The table lists the formation energy and mean nearest-neighbour distance of 16 crystals of three elements, calculated with PBE in VASP. Mean atomic masses were computed from the formula of each crystal and are not results of the calculations.

```
crystal           structure  mean atomic mass (u)  formation energy (eV/atom)  mean nearest-neighbour distance (Å)
MnCdTe2               P-4m2                105.64                     -0.3051                                2.756
Cs3HBr2               P-6m2                 93.26                     -1.2558                                3.539
In3Cu4Sn               Pmm2                 89.67                      0.0275                                2.658
Hf5S2N5                C2/m                 85.55                     -1.5958                                2.236
Na2AuAs                Cmcm                 79.47                     -0.4998                                2.769
TaCuN2                 R-3m                 68.13                     -0.5486                                1.924
Co3Ni3Cu2              R-3m                 60.00                      0.1548                                2.434
GaIn2N3               I-4m2                 56.90                     -0.0441                                2.090
TaV2C3                 Immm                 53.14                     -0.5077                                2.108
HfGeO4               P4/mmm                 52.52                     -2.1335                                2.142
ZnGeO3                   Cm                 37.20                     -1.4127                                1.854
NaNbO2                P-6m2                 36.97                     -1.6615                                2.186
InHO2                Pmn2_1                 36.96                     -1.3935                                1.446
ZrTiH2                   Pm                 35.28                     -0.3647                                1.924
CaNiH3     cubic perovskite                 20.36                     -0.4705                                1.908
LiZnC12              P6/mmm                 15.46                     -0.0495                                1.699
```

The mean nearest-neighbour distance ranges from 1.446 Å for InHO2 to 3.539 Å for Cs3HBr2. The mean atomic mass tends to increase with the mean nearest-neighbour distance: crystals whose mean nearest-neighbour distance is larger mostly have a higher mean atomic mass. NaNbO2 and TaCuN2 do not follow this trend. NaNbO2 has the larger mean nearest-neighbour distance (2.186 Å against 1.924 Å), but its mean atomic mass is lower (36.97 u against 68.13 u). The mean nearest-neighbour distance is almost equal for TaCuN2 and CaNiH3, at 1.924 Å and 1.908 Å. The mean atomic mass, in contrast, is 68.13 u for TaCuN2 and 20.36 u for CaNiH3.